## Calculated density and mean nearest-neighbour distance of crystals that contain oxygen

Listed below are 10 crystals that contain oxygen together with their density and mean nearest-neighbour distance, as calculated in UPET 0.3.1 at the PET-MAD-S 1.6+D3(BJ) level. Bear in mind that the mean atomic mass is a property of the formula alone and not an output of the calculations.

| crystal | structure | mean atomic mass (u) | density (g/cm³) | mean nearest-neighbour distance (Å) |
|---|---|---|---|---|
| BaO | rock salt | 77 | 6.055 | 2.760 |
| NaLaZr2O6 | I-42m | 44 | 5.459 | 2.174 |
| Mg2CdO3 | C2/m | 35 | 5.522 | 2.116 |
| La2TiPbO6 | R-3 | 63 | 7.092 | 2.099 |
| CdHg3O4 | Pm | 97 | 10.651 | 2.057 |
| ZrTi3O8 | P-4m2 | 30 | 4.185 | 1.961 |
| MgGeO3 | Cmcm | 29 | 5.339 | 1.924 |
| Li8PbO6 | R-3 | 24 | 4.432 | 1.909 |
| TiO2 | P6_222 | 27 | 2.255 | 1.806 |
| RbHO | P2_1/m | 34 | 3.513 | 1.561 |

As a general trend, a crystal with a higher density tends to have a larger mean nearest-neighbour distance too. The trend does not hold for CdHg3O4 and NaLaZr2O6. Although the density of CdHg3O4 is higher (10.651 g/cm³ against 5.459 g/cm³), its mean nearest-neighbour distance of 2.057 Å is smaller than the 2.174 Å of NaLaZr2O6.